Computed work function and mean nearest-neighbour distance of sheets that contain tantalum

The table below collects the work function and mean nearest-neighbour distance of 10 sheets that contain tantalum, all of which were calculated at the PBEsol level with GPAW 26.7.0.

```
crystal	work function (eV)	mean nearest-neighbour distance (Å)
TaW2S6	5.8	2.409
TaNbCS2	5.6	2.318
TaWSe4	5.4	2.542
Hf3TaSe2S6	5.3	2.518
Ta2SiS2	5.1	2.498
TaPtSeS3	5.0	2.417
HfTaTeSeS2	4.8	2.552
Ta2SiSe2	4.8	2.548
TiTaTe2S2	4.7	2.538
Ta2SiTe2	4.5	2.629
```

On the whole, the work function and the mean nearest-neighbour distance move in opposite directions: where the work function is larger, the mean nearest-neighbour distance is usually smaller. One departure from the trend concerns TaWSe4 and TaPtSeS3. Although the work function of TaWSe4 is larger, at 5.4 eV compared with 5.0 eV, its mean nearest-neighbour distance is larger, 2.542 Å against 2.417 Å.

Of the crystals in the table, TaW2S6 has the largest work function, at 5.8 eV, while Ta2SiTe2 has the smallest, at 4.5 eV. The 3 crystals that contain tellurium have a mean work function of 4.7 eV, compared with 5.3 eV for the remainder.